Mean nearest-neighbour distance and surface energy of films that contain tungsten: calculated values

Using GPAW 26.7.0 at the PBE level, the mean nearest-neighbour distance and surface energy were worked out for 12 films that contain tungsten, as the table shows.

| crystal | crystal structure | film | mean nearest-neighbour distance (Å) | surface energy (J/m²) |
|---|---|---|---|---|
| TaW(010) | Cmmm | 6.9 Å | 2.7604 | 2.9 |
| WMo(010) | Cmmm | 11.2 Å | 2.6843 | 3.0 |
| TiW4(100) | C2/m | 19.4 Å | 2.6707 | 3.4 |
| Ta2WMo3(010) | Amm2 | 4.6 Å | 2.6108 | 2.7 |
| WSiGe(100) | Cmmm | 4.7 Å | 2.6097 | 1.8 |
| WSi2(001) | I4/mmm | 7.9 Å | 2.5681 | 2.4 |
| W3MoSi8(010) | Cmmm | 7.9 Å | 2.5537 | 2.4 |
| W2MoSi6(001) | C222 | 19.9 Å | 2.5301 | 2.0 |
| WP2(010) | Cmc2_1 | 11.2 Å | 2.2928 | 1.4 |
| TaWO4(010) | Cmmm | 14.2 Å | 1.9826 | 1.2 |
| HfWO4(100) | I-4m2 | 6.0 Å | 1.9100 | 1.0 |
| WSiC2(11-20) | R3m | 6.2 Å | 1.8877 | 1.9 |

Where the surface energy was higher, the mean nearest-neighbour distance was usually larger too. One exception was TiW4(100) compared with TaW(010). Its surface energy was higher, at 3.4 J/m² versus 2.9 J/m², but its mean nearest-neighbour distance, at 2.6707 Å, was smaller than the 2.7604 Å of TaW(010).